# Calculated band gap and volume per atom of crystals that contain oxygen

We calculated the band gap and volume per atom of 18 crystals that contain oxygen with vdW-DF-cx, using SIESTA 5.4.2, and collect the results in the table below. Unlike the other columns, the mean atomic mass does not result from the calculations and is obtained from the formula alone.

```
crystal,mean atomic mass (u),band gap (eV),volume per atom (Å³)
YAlO3 (I4/mcm),32.8,3.6,10.1
SnPbO3 (P4mm),74.8,0.7,14.2
PdIrO2 (R-3m),82.7,0.0,12.5
TiO2 (P4_2/mnm),26.6,1.8,10.4
RbW2O6 (Fm-3m),61.0,0.0,13.2
TiAlBi2O6 (P4/mmm),58.9,0.0,11.5
GaAgO2 (P6_3/mmc),52.4,0.6,12.2
Mg3Cd2O5 (I4/mmm),37.8,0.9,11.4
TiSnPb2O6 (Pmm2),67.7,1.9,13.4
SnO2 (fluorite),50.2,0.0,11.4
Ti3NbO8 (P2/m),30.4,0.0,10.8
LiNbO3 (R-3c),29.6,2.4,10.8
ZrHfO4 (I4_1/a),55.6,4.2,11.1
ZnIn2O4 (spinel),51.3,1.2,13.0
Ba2SnPbO6 (P4/mmm),69.7,0.0,15.3
Na2NiO2 (P2_1/m),27.3,0.4,12.3
Mg3ZnO4 (Pm-3m),25.3,2.3,9.7
BaCaHf2O6 (P4mm),63.0,3.4,14.2
```

Of all entries, the volume per atom is largest for Ba2SnPbO6, at 15.3 Å³, and smallest for Mg3ZnO4, at 9.7 Å³. A higher mean atomic mass is, for most of the crystals, accompanied by a larger volume per atom. This trend is not without exceptions. ZrHfO4 has a higher mean atomic mass than Na2NiO2 (55.6 u against 27.3 u), yet its volume per atom is smaller (11.1 Å³ against 12.3 Å³). The 3 crystals that contain lead have a mean volume per atom of 14.3 Å³, compared with 11.6 Å³ for the remaining crystals.